### Density of states near the Fermi level and lattice parameter a for a set of crystals with the hcp structure

For 12 crystals with the hcp structure, the density of states near the Fermi level and lattice parameter a were calculated with WC, using GPAW, and are given below.

| crystal | DOS within 0.2 eV of the Fermi level (states/eV per atom) | a (Å) |
|---|---|---|
| Zn | 0.2 | 2.64 |
| Ag | 0.3 | 2.87 |
| Cu | 0.3 | 2.54 |
| Al | 0.4 | 2.84 |
| Li | 0.5 | 3.08 |
| Sn | 0.5 | 3.31 |
| Hf | 0.8 | 3.17 |
| Re | 0.9 | 2.76 |
| Nb | 1.4 | 2.84 |
| Lu | 1.6 | 3.45 |
| V | 1.7 | 2.59 |
| Ni | 2.0 | 2.46 |

Sorting the crystals by lattice parameter a did not bring the densities of states near the Fermi level into any clear order.